## Crystals of space group P-6 that contain tin: lattice parameter c, mean nearest-neighbour distance and formation energy

The table below lists the lattice parameter c, mean nearest-neighbour distance and formation energy of 8 crystals of space group P-6 that contain tin, calculated with PBEsol in GPAW 26.7.0.

```
crystal    c (Å)  mean nearest-neighbour distance (Å)  formation energy (eV/atom)
Zr6SiSnB    3.60                                2.690                       −0.61
Sc6SiSnB    3.59                                2.677                       −0.50
Hf6SiSnB    3.54                                2.658                       −0.55
Ti6SiSnB    3.34                                2.496                       −0.58
Fe6SiGeSn   3.06                                2.389                       −0.11
Cr6SiSnB    2.95                                2.278                       −0.06
Ge3Sn3N8    3.25                                1.904                        0.07
Si3Sn3N8    3.15                                1.823                       −0.40
```

Crystals with a larger lattice parameter c mostly have a larger mean nearest-neighbour distance as well. It does not hold for Ge3Sn3N8 and Fe6SiGeSn. Here the crystal with the larger lattice parameter c, Ge3Sn3N8 (3.25 Å against 3.06 Å), is also the one whose mean nearest-neighbour distance is smaller (1.904 Å against 2.389 Å). The same break in the trend shows up for Si3Sn3N8 and Cr6SiSnB. Although Si3Sn3N8 has the larger lattice parameter c of the two (3.15 Å versus 2.95 Å), its mean nearest-neighbour distance (1.823 Å) is smaller than that of Cr6SiSnB (2.278 Å). For the 5 crystals that contain boron, the mean lattice parameter c is 3.40 Å, while the other crystals average 3.15 Å. The lattice parameter c ranges from 2.95 Å for Cr6SiSnB up to 3.60 Å for Zr6SiSnB.